**Minimum optical phonon frequency and maximum zone-centre phonon frequency without LO shift for crystals that contain sulfur**

Each of the 9 crystals that contain sulfur below appears with its minimum optical phonon frequency and maximum zone-centre phonon frequency without LO shift, computed with PBE+D3(BJ) in the unnamed plane-wave code.

| crystal | min. optical phonon at Γ (cm⁻¹) | max. phonon at Γ, no LO shift (cm⁻¹) |
|---|---|---|
| Sb2As2Te3S3 (C2/m) | 31 | 260.55 |
| Hf2CS2 (I4/mmm) | 50 | 586.74 |
| VPtS4 (P2/m) | -124 | 335.57 |
| In8Te2Se3S3 (P3m1) | 13 | 254.85 |
| Ga2Ag2Se3S (P3m1) | -41 | 308.70 |
| InSbTe2S (R3m) | 45 | 212.62 |
| BaBiS2F (P4/nmm) | -96 | 360.76 |
| WMoSe2S2 (Cm) | 117 | 429.01 |
| BiSI (Pnma) | 26 | 281.06 |

Between maximum zone-centre phonon frequency without LO shift and minimum optical phonon frequency, the table shows no evident trend. At 117 cm⁻¹, the minimum optical phonon frequency of WMoSe2S2 is the highest in the table, while VPtS4 has the lowest, -124 cm⁻¹. Imaginary phonon frequencies appear in the table as negative values, and their presence means that the structure is not stable in this form.